Calculations with PBEsol+D3(BJ) in VASP gave the elastic constant C12 and formation energy listed here for 7 crystals of three elements.

```
crystal	C12 (GPa)	formation energy (eV/atom)
Al4SbAs3 (P-43m)	54.76	-0.25
Ga4SbAs3 (P-43m)	51.15	-0.19
CuInS2 (P-4m2)	48.43	-0.55
In4SbAs3 (P-43m)	46.09	-0.07
InCuSe2 (P-4m2)	41.87	-0.33
ZnBeS2 (P-4m2)	38.58	-0.99
Cd3PbTe4 (P-43m)	34.40	-0.16
```

Across the table, the elastic constant C12 gave no clear indication of the formation energy. Taken as a group, the 3 crystals that contain antimony averaged 50.67 GPa in elastic constant C12, the remaining ones 40.82 GPa. The series Al4SbAs3 54.76 GPa, Ga4SbAs3 51.15 GPa, In4SbAs3 46.09 GPa differed in one element only, taken down a group, and the elastic constant C12 fell throughout. The lowest elastic constant C12 in the table belonged to Cd3PbTe4 (34.40 GPa), the highest to Al4SbAs3 (54.76 GPa).